### How crystals that contain fluorine compare in elastic constant C44, band gap and Poisson's ratio

Using VASP 6.6.1 and LDA, we calculated the elastic constant C44, band gap and Poisson's ratio for 9 crystals that contain fluorine, and the table shows the results.

<table>
<tr><th>crystal</th><th>C44 (GPa)</th><th>band gap (eV)</th><th>Poisson's ratio</th></tr>
<tr><td>CdF2 (fluorite)</td><td>27.0</td><td>2.988</td><td>0.370</td></tr>
<tr><td>NaAsF4 (R-3m)</td><td>35.2</td><td>4.005</td><td>0.331</td></tr>
<tr><td>HgF2 (fluorite)</td><td>13.9</td><td>0.679</td><td>0.417</td></tr>
<tr><td>KZnF3 (cubic perovskite)</td><td>34.6</td><td>3.712</td><td>0.315</td></tr>
<tr><td>KF (rock salt)</td><td>13.3</td><td>6.328</td><td>0.294</td></tr>
<tr><td>BaCaCl2F2 (P4mm)</td><td>26.2</td><td>4.762</td><td>0.315</td></tr>
<tr><td>BaScO2F (P4/mmm)</td><td>65.1</td><td>3.099</td><td>0.252</td></tr>
<tr><td>LiF (rock salt)</td><td>68.0</td><td>9.697</td><td>0.212</td></tr>
<tr><td>BaClF (P4/nmm)</td><td>21.6</td><td>5.071</td><td>0.324</td></tr>
</table>

No crystal in the table exceeds the band gap of LiF, at 9.697 eV, and none falls below that of HgF2, at 0.679 eV. Here Poisson's ratio and band gap pull in opposite directions. Where the Poisson's ratio is higher, the band gap is usually smaller. Compare BaClF with BaScO2F. BaClF has a higher Poisson's ratio, 0.324 against 0.252, and still its band gap, at 5.071 eV, is larger than that of BaScO2F, at 3.099 eV. Measured band gaps are usually larger than those calculated with LDA.